Listed below are 9 crystals of space group Pm-3m together with their density and volume per atom. The values come from SevenNet-0 calculations performed in SevenNet.

\begin{tabular}{lrr}
\hline
crystal & density (g/cm³) & volume per atom (Å³) \\
\hline
Ca3SbAs & 3.2 & 33.271 \\
Na3LiI4 & 3.7 & 32.951 \\
Sc3SnB & 4.3 & 20.233 \\
Sr3CdO4 & 5.5 & 16.616 \\
Zn3SnO & 6.8 & 16.135 \\
HgRu3B & 11.9 & 14.367 \\
Zr3HfC4 & 8.0 & 13.022 \\
ZrNb3N4 & 7.7 & 11.425 \\
MgNi3C & 6.4 & 11.072 \\
\hline
\end{tabular}

Among the crystals listed, HgRu3B has the highest density, at 11.9 g/cm³, while Ca3SbAs has the lowest, at 3.2 g/cm³. Crystals with a larger volume per atom tend to have a lower density, although the trend is not without exceptions.

A case that does not fit is the comparison of HgRu3B (volume per atom 14.367 Å³, density 11.9 g/cm³) with MgNi3C (volume per atom 11.072 Å³, density 6.4 g/cm³), where the larger volume per atom is accompanied by a higher density. In HgRu3B, each atom takes up more volume than in MgNi3C, yet HgRu3B is the denser crystal. The reason is the mean atomic mass, 103 u compared with 42 u, because density is obtained by dividing the mean atomic mass by the volume per atom.